# Density, density of states near the Fermi level and formation energy in a set of crystals of space group P-3m1

The table below lists density, density of states near the Fermi level and formation energy for 9 crystals of space group P-3m1, calculated with r2SCAN+rVV10 in the unnamed plane-wave code.

| crystal | density (g/cm³) | DOS within 0.2 eV of the Fermi level (states/eV per atom) | formation energy (eV/atom) |
|---|---|---|---|
| Ga2Fe2O5 | 5.632 | 0.25 | -1.702 |
| Al3Pt2 | 9.880 | 0.16 | -1.056 |
| SrCaCu2P2 | 4.557 | 0.10 | -0.982 |
| ZrSnTe4 | 6.239 | 0.26 | -0.599 |
| Al3CoNi2 | 6.175 | 0.64 | -0.595 |
| Al3Ru2 | 6.171 | 0.34 | -0.460 |
| GaBP2 | 4.116 | 0.28 | 0.249 |
| Ga2PN | 5.934 | 0.31 | 0.276 |
| InBP2 | 4.605 | 0.32 | 0.297 |

Broadly, a higher formation energy comes with a higher density of states near the Fermi level in this table, although the pattern is not strict. The tendency does not hold for Ga2PN and Al3CoNi2. Although Ga2PN has the higher formation energy, 0.276 eV/atom compared with -0.595 eV/atom, its density of states near the Fermi level of 0.31 states/eV per atom is lower than the 0.64 states/eV per atom of Al3CoNi2.

A further exception is SrCaCu2P2 compared with Ga2Fe2O5. Although SrCaCu2P2 has a higher formation energy (-0.982 eV/atom versus -1.702 eV/atom), its density of states near the Fermi level of 0.10 states/eV per atom is lower than the 0.25 states/eV per atom found for Ga2Fe2O5. A pair close in formation energy but not in density of states near the Fermi level is ZrSnTe4 and Al3CoNi2: formation energy -0.599 eV/atom and -0.595 eV/atom, density of states near the Fermi level 0.26 states/eV per atom and 0.64 states/eV per atom.